Using GPAW with r2SCAN, the bulk modulus, volume per atom and formation energy were computed for 11 crystals of two elements. The table below summarises the results.

```
crystal           bulk modulus (GPa)  volume per atom (Å³)  formation energy (eV/atom)
MgSe (rock salt)                66.8                 20.49                      -1.464
CdTe (P6_422)                   45.9                 31.19                      -0.466
TaAs (I4_1md)                  186.8                 17.41                      -0.642
NbAs (I4_1md)                  172.4                 17.58                      -0.805
LaZn (CsCl type)                49.3                 26.43                      -0.333
CdAg (CsCl type)                89.3                 18.68                      -0.067
NaI (rock salt)                 17.2                 33.82                      -1.613
NaBi (P4/mmm)                   32.8                 28.26                      -0.378
TiMo (CsCl type)               180.0                 15.74                      -0.010
SiPb3 (P-4m2)                   37.0                 35.44                       0.305
ZnS (rock salt)                 97.9                 16.23                      -0.686
```

- No crystal in the table exceeded SiPb3 in volume per atom (35.44 Å³), and none fell below TiMo (15.74 Å³).
- On the whole, where the volume per atom was larger, the bulk modulus was lower.
- Compared with NaBi, CdTe had a larger volume per atom, 31.19 Å³ against 28.26 Å³, and yet a higher bulk modulus, 45.9 GPa against 32.8 GPa, contrary to the tendency.